### Table of Young's modulus, elastic constant C44 and transverse speed of sound for crystals of space group P3m1 that contain carbon

The table lists 12 crystals of space group P3m1 that contain carbon. For each, it gives the Young's modulus, elastic constant C44 and transverse speed of sound. The values were calculated with MACE-MPA-0 in MACE.

```
crystal    Young's modulus (GPa)  C44 (GPa)  transverse speed of sound (km/s)
GeSnPbC                       36       6.22                               1.3
TiMoCN                       309      85.59                               4.1
TiNb2GeC4                     93      44.16                               2.4
TiTa2SiC4                    164      49.51                               2.8
HfNbWC3                      439     207.21                               3.8
TaNbVC3                      474     220.79                               4.5
TaNb2CN2                     340      81.55                               3.6
Si5SnC6                      322     107.17                               5.8
WMoSiC                       230      88.15                               2.8
Nb2WCN2                      346      91.20                               3.5
TaNbCrC3                     424     184.14                               4.2
TaCr4CN4                     312     100.00                               3.7
```

Young's modulus and elastic constant C44 tended to rise together. A higher Young's modulus usually came with a higher elastic constant C44. Compare TaNb2CN2 with WMoSiC. The Young's modulus of TaNb2CN2 was 340 GPa, that of WMoSiC was 230 GPa. The elastic constant C44 came to 81.55 GPa and 88.15 GPa. So the elastic constant C44 of TaNb2CN2 was lower, against the tendency.

These were calculated crystals. The calculations did not show that all can be made, and some exist only on paper.